Below are the work function and density of states near the Fermi level of 8 films that contain platinum. All values were calculated with rev-vdW-DF2, using CP2K 2026.2. The crystal structures had been relaxed with PBE beforehand.

| crystal | crystal structure | film | work function (eV) | DOS within 0.2 eV of the Fermi level (states/eV per atom) |
|---|---|---|---|---|
| YPt2Si2(100) | P4/nmm | 4.2 Å | 4.6 | 0.57 |
| Pt2SiGe(010) | Pmc2_1 | 18.3 Å | 4.7 | 0.41 |
| CoPtO2(11-20) | R-3m | 8.6 Å | 4.9 | 0.55 |
| PdPtSi2(010) | Pmc2_1 | 6.1 Å | 5.2 | 0.49 |
| PtW(001) | Pmma | 19.9 Å | 5.4 | 0.72 |
| TiPt8(001) | I4/mmm | 7.9 Å | 5.4 | 1.03 |
| PdPt(110) | I4_1/amd | 5.6 Å | 5.4 | 2.31 |
| PtIr(100) | C2/m | 4.5 Å | 5.8 | 1.68 |

Crystals with a higher density of states near the Fermi level mostly have a larger work function as well. YPt2Si2(100) and PdPtSi2(010) run against this tendency. YPt2Si2(100) has the higher density of states near the Fermi level, 0.57 states/eV per atom against 0.49 states/eV per atom, but its work function, 4.6 eV, is smaller than the 5.2 eV of PdPtSi2(010).